### Calculated mean nearest-neighbour distance, bulk modulus and longitudinal speed of sound, crystals of four elements

The mean nearest-neighbour distance, bulk modulus and longitudinal speed of sound given here for 12 crystals of four elements came from PBEsol calculations run in SIESTA. The column of mean atomic mass was derived from the chemical formula alone and was not calculated.

\begin{tabular}{lrrrr}
\hline
crystal & mean nearest-neighbour distance (Å) & mean atomic mass (u) & bulk modulus (GPa) & longitudinal speed of sound (km/s) \\
\hline
BaSrAsCl (P4/mmm) & 3.1645 & 84 & 39 & 3.9 \\
Mg2Cd3TeS4 (I-4m2) & 2.5269 & 64 & 54 & 4.2 \\
SiGePb6O2 (P4/mmm) & 2.6859 & 138 & 60 & 3.0 \\
Mg2SiSnAs4 (I-4) & 2.4665 & 62 & 56 & 4.7 \\
CoPdSeO (R3m) & 2.0594 & 65 & 143 & 4.9 \\
SrCaSn2O6 (P4/mmm) & 2.1970 & 46 & 154 & 6.8 \\
Ba2YTaO6 (Fm-3m) & 2.2107 & 64 & 149 & 6.1 \\
NaSbTeSe (P2/m) & 2.9964 & 88 & 35 & 3.5 \\
MgCd3SeS3 (R3m) & 2.4935 & 67 & 63 & 4.3 \\
LaCoSeO2 (Pmm2) & 2.0825 & 62 & 112 & 5.1 \\
LiInPtSn (F-43m) & 2.8574 & 109 & 98 & 3.6 \\
AlTlAsP (R3m) & 2.4564 & 84 & 62 & 4.3 \\
\hline
\end{tabular}

A higher mean atomic mass tended to go with a lower longitudinal speed of sound in this table. Ba2YTaO6 and Mg2SiSnAs4 did not fit this. The mean atomic mass of Ba2YTaO6 was higher (64 u against 62 u), but its longitudinal speed of sound, 6.1 km/s, was higher than the 4.7 km/s of Mg2SiSnAs4.